## Calculated values of band gap and volume per atom across crystals of space group Pm that contain oxygen

The table below lists the calculated band gap and volume per atom of 8 crystals of space group Pm that contain oxygen. All values were obtained with PBEsol in GPAW 26.7.0.

\begin{tabular}{lrr}
\hline
crystal & band gap (eV) & volume per atom (Å³) \\
\hline
CuSbTe2O8 & 0.0 & 16.2 \\
Ti2SnPb3O9 & 2.2 & 12.9 \\
TaNb2AsO10 & 0.2 & 13.2 \\
TaNb2PO10 & 1.4 & 13.0 \\
ZnSnO2 & 0.7 & 14.8 \\
TaNb2SbO10 & 1.4 & 13.8 \\
Ag2H2SeO & 0.0 & 14.6 \\
ZrSiGeSnO8 & 1.8 & 10.5 \\
\hline
\end{tabular}

Along TaNb2PO10 1.4 eV, TaNb2AsO10 0.2 eV, TaNb2SbO10 1.4 eV, in which only one element changes down its group, the band gap follows no steady trend. Crystals with a larger band gap tend to have a smaller volume per atom. Compare Ti2SnPb3O9 with ZrSiGeSnO8. The band gap is larger for Ti2SnPb3O9 (2.2 eV against 1.8 eV), but the volume per atom of Ti2SnPb3O9 is larger (12.9 Å³ against 10.5 Å³). The 3 crystals that contain tin have a mean band gap of 1.6 eV, while the others average 0.6 eV.